## Calculated densities of states near the Fermi level of crystals that contain silicon

We start with 9 crystals that contain silicon. Their densities of states near the Fermi level were calculated with rev-vdW-DF2 in VASP, and the table shows the results. The structures themselves come from an earlier relaxation with r2SCAN, not from the method used for the properties. The mean atomic mass, by contrast, is not a result of the calculations. It can be found from the formula.

\begin{tabular}{lrrr}
\hline
crystal & structure & mean atomic mass (u) & DOS within 0.2 eV of the Fermi level (states/eV per atom) \\
\hline
Si4SnC & P3m1 & 40.5 & 0.197 \\
Hf2SiC & Pmmn & 99.3 & 0.254 \\
Si2Ge3Sn & P3m1 & 65.5 & 0.054 \\
Si3GeSn2 & P3m1 & 65.7 & 0.237 \\
TiWSi2 & Pmn2\_1 & 72.0 & 0.475 \\
W3Si4 & I4/mmm & 94.8 & 0.174 \\
SiGe5Sn4 & Imm2 & 86.6 & 0.091 \\
NiIrSi4 & R-3m & 60.5 & 0.228 \\
Nb3Co3Si2GeSn & Pm & 70.3 & 0.853 \\
\hline
\end{tabular}

Nb3Co3Si2GeSn stands out with the highest density of states near the Fermi level in the table (0.853 states/eV per atom), while the lowest density of states near the Fermi level belongs to Si2Ge3Sn (0.054 states/eV per atom). We looked for a connection between density of states near the Fermi level and mean atomic mass in these data but found none that is clear.